## A table of minimum direct gap, volume per atom and lattice parameter c for crystals of space group I-42d that contain arsenic

The values in the following table, the minimum direct gap, volume per atom and lattice parameter c of 7 crystals of space group I-42d that contain arsenic, were obtained from LDA calculations in CP2K 2026.2. The column with the mean atomic mass comes from the formula of each crystal, not from the calculations.

```
crystal  mean atomic mass (u)  minimum direct gap (eV)  volume per atom (Å³)  c (Å)
AlInAs2                    73                    0.796                 24.73  11.63
GaBAs2                     58                    0.976                 17.19  10.10
GaAlAs2                    62                    1.254                 22.27  11.26
CdSiAs2                    73                    0.652                 23.22  10.94
ZnSiAs2                    61                    1.093                 20.87  10.85
MgSiAs2                    51                    1.400                 22.92  10.65
ZnGeAs2                    72                    0.278                 21.77  11.08
```

The mean atomic mass and the lattice parameter c largely go together: a higher mean atomic mass usually comes with a larger lattice parameter c. One exception is CdSiAs2, which has a higher mean atomic mass than GaAlAs2 (73 u against 62 u) but a smaller lattice parameter c (10.94 Å against 11.26 Å). Of the crystals in the table, AlInAs2 has the largest lattice parameter c, at 11.63 Å, while GaBAs2 has the smallest, at 10.10 Å.